## Computed effective hole mass and effective electron mass for crystals of space group R-3m

In the following table, 12 crystals of space group R-3m are compared by their effective hole mass and effective electron mass, as calculated with GLLB-SC in GPAW 26.7.0. The geometries come from an earlier relaxation with PBEsol.

| crystal | hole mass (mₑ) | electron mass (mₑ) |
|---|---|---|
| TlBiS2 | 0.20 | 0.197 |
| CdPbSe2 | 0.46 | 0.209 |
| MgPbSe2 | 0.31 | 0.281 |
| ZnGeN2 | 0.76 | 0.344 |
| BaBeTe2 | 0.26 | 0.393 |
| ScAlN2 | 0.56 | 0.419 |
| SrMgSe2 | 0.45 | 0.419 |
| CaMgO2 | 1.31 | 0.431 |
| ZrSn3S8 | 0.93 | 0.440 |
| Ca2PCl | 0.85 | 0.498 |
| RbYS2 | 0.67 | 0.590 |
| LiCoO2 | 3.53 | 1.738 |

There is a general tendency for the effective hole mass to be larger when the effective electron mass is larger. Compared with CdPbSe2, BaBeTe2 has a larger effective electron mass (0.393 mₑ versus 0.209 mₑ) but a smaller effective hole mass (0.26 mₑ versus 0.46 mₑ), contrary to the general pattern. Similarly, RbYS2 has a larger effective electron mass than CaMgO2 (0.590 mₑ and 0.431 mₑ, respectively), whereas its effective hole mass is smaller, at 0.67 mₑ against 1.31 mₑ for CaMgO2. At 1.738 mₑ, LiCoO2 has the largest effective electron mass in the table, and TlBiS2, at 0.197 mₑ, has the smallest.